**Elemental crystals and their calculated minimum optical phonon frequency and volume per atom**

We calculated the minimum optical phonon frequency and volume per atom of 10 elemental crystals using CHGNet 0.3.0 as implemented in the chgnet package, and the results are collected in the following table.

```
crystal        min. optical phonon at Γ (cm⁻¹)  volume per atom (Å³)
Ge (C2/m)                                 29.3                24.846
Ru (hcp)                                  82.4                13.961
La (hcp)                                  18.5                37.725
Si (Cmcm)                                 44.0                22.166
Zr (hcp)                                  41.4                23.453
Mg (hcp)                                  85.7                22.846
Sr (P6_3/mmc)                             30.8                54.840
Co (hcp)                                 101.0                10.896
Be (hcp)                                 225.0                 8.087
Al (P6_3/mmc)                             53.0                16.586
```

The highest minimum optical phonon frequency in the table is found for Be, at 225.0 cm⁻¹, and the lowest for La, at 18.5 cm⁻¹. Across the table, the minimum optical phonon frequency generally runs opposite to the volume per atom: where the volume per atom is larger, the minimum optical phonon frequency is usually lower. Not all pairs follow the trend. For Mg, the volume per atom is larger than for Al (22.846 Å³ against 16.586 Å³), while the minimum optical phonon frequency of Mg (85.7 cm⁻¹) is higher than that of Al (53.0 cm⁻¹).